### On the mean nearest-neighbour distance and density of crystals of space group P6_3/mcm

The table below lists the mean nearest-neighbour distance and density of 13 crystals of space group P6_3/mcm, which I calculated with PET-MAD-S 1.6 in UPET 0.3.1.

```
crystal   mean nearest-neighbour distance (Å)  density (g/cm³)
Th5Sb3                                   3.18            10.45
Zr5CdPb3                                 2.97             9.63
Zr5ZnPb3                                 2.89             9.55
La5Pb3                                   3.32             7.76
Zr5Sn4                                   2.92             7.70
Nb5Si3                                   2.61             7.04
Mn5Si3                                   2.28             6.85
La5In3                                   3.33             6.32
Ti3V2Si3                                 2.53             4.78
Y5Si3H                                   2.82             4.49
Na2CO3                                   1.66             2.74
K2CO3                                    1.78             2.57
Li2CO3                                   1.57             2.55
```

Of the crystals in the table, La5In3 has the largest mean nearest-neighbour distance (3.33 Å) and Li2CO3 the smallest (1.57 Å). As a rough rule, the larger the mean nearest-neighbour distance, the higher the density, with some exceptions. I would point to La5In3 and Zr5ZnPb3 as a case that goes against this. Although La5In3 has the larger mean nearest-neighbour distance (3.33 Å, compared with 2.89 Å), its density (6.32 g/cm³) is lower than that of Zr5ZnPb3 (9.55 g/cm³). The mean nearest-neighbour distance grows steadily along Li2CO3 1.57 Å, Na2CO3 1.66 Å, K2CO3 1.78 Å, as the changing element moves down its group.